# Results for crystals that contain oxygen: maximum atomic spin moment and density of states near the Fermi level

Calculations with vdW-DF-cx in VASP 6.6.1 provided the maximum atomic spin moment and density of states near the Fermi level of 6 crystals that contain oxygen, which are listed in the table below. The crystal structures used in these calculations had previously been relaxed with PBEsol.

```
crystal	max. spin moment of an atom (μB)	DOS within 0.2 eV of the Fermi level (states/eV per atom)
CrPbO4 (Cmmm)	2.019	0.4
HfVO4 (R-3m)	1.076	0.5
VO2 (rutile)	1.011	0.5
SrCaRu2O6 (Fm-3m)	1.058	0.5
SrRu2PbO6 (Fm-3m)	1.086	0.5
BaSrRu2O6 (Fm-3m)	0.952	0.6
```

Among these crystals, CrPbO4 has the largest maximum atomic spin moment, at 2.019 μB, and BaSrRu2O6 the smallest, at 0.952 μB. Crystals with a higher density of states near the Fermi level tend to have a smaller maximum atomic spin moment. The 3 crystals that contain strontium have a mean maximum atomic spin moment of 1.032 μB, while the others average 1.369 μB.